This record gives calculated change in volume per atom and distance to the site's neighbours for 8 point defects in crystals that contain silver. The calculations were run in the unnamed code with PBEsol.

```json
[
  {"crystal": "CuAg2Sn", "crystal structure": "Pmn2_1", "defect": "Ga-doped, cell of 32 atoms", "change in volume (%)": -1.31, "mean distance to neighbours (Å)": 2.80},
  {"crystal": "Ag2O3", "crystal structure": "Fdd2", "defect": "Pd-doped, cell of 30 atoms", "change in volume (%)": -1.07, "mean distance to neighbours (Å)": 1.97},
  {"crystal": "CoAg", "crystal structure": "R-3m", "defect": "Cd-doped, cell of 32 atoms", "change in volume (%)": 0.43, "mean distance to neighbours (Å)": 2.71},
  {"crystal": "GaInCuAgTe4", "crystal structure": "I-4", "defect": "20% Hg", "change in volume (%)": 0.63, "mean distance to neighbours (Å)": 2.79},
  {"crystal": "AgBF5", "crystal structure": "P4/n", "defect": "5% O", "change in volume (%)": -0.96, "mean distance to neighbours (Å)": 1.92},
  {"crystal": "InAgO2", "crystal structure": "R-3m", "defect": "Zn-doped, cell of 28 atoms", "change in volume (%)": -2.53, "mean distance to neighbours (Å)": 2.12},
  {"crystal": "TlAgTe", "crystal structure": "Pnma", "defect": "Bi-doped, cell of 24 atoms", "change in volume (%)": 0.04, "mean distance to neighbours (Å)": 2.88},
  {"crystal": "ZnAg2SiO4", "crystal structure": "Pc", "defect": "As-doped, cell of 32 atoms", "change in volume (%)": 3.12, "mean distance to neighbours (Å)": 2.37}
]
```

No clear relation between the distance to the site's neighbours and the change in volume per atom was found in this table. The mean distance to the site's neighbours was 2.15 Å among the 3 crystals that contain oxygen and 2.62 Å among the rest.